### Worked example: effective hole mass and effective electron mass of crystals of three elements

For 6 crystals of three elements, the effective hole mass and effective electron mass are given in the following table. The values were obtained from calculations with PBEsol+D3 in SIESTA 5.4.2. The crystal structures used here had been relaxed beforehand with a different method, PBE+D3(BJ).

```
crystal,hole mass (mₑ),electron mass (mₑ)
Mg3H4O5 (P-3m1),1.2,0.411
Sn3Se2S4 (P-1),0.7,0.337
Ga4Se3S (P-6m2),0.2,0.152
GaIn3S4 (P3m1),0.3,0.146
Ga8TeSe7 (P3m1),0.3,0.090
In2SeS (P-3m1),0.2,0.089
```

Of all crystals in the table, Mg3H4O5 has the largest effective electron mass, 0.411 mₑ, while In2SeS has the smallest effective electron mass, 0.089 mₑ. In general, the effective electron mass tends to be larger where the effective hole mass is larger. This is a tendency, not a strict rule. The trend does not hold everywhere. Compared with Ga4Se3S, Ga8TeSe7 has a larger effective hole mass (0.3 mₑ against 0.2 mₑ), but its effective electron mass is smaller (0.090 mₑ against 0.152 mₑ). A mean effective electron mass of 0.129 mₑ is found for the 3 crystals that contain gallium, and one of 0.279 mₑ for all the others.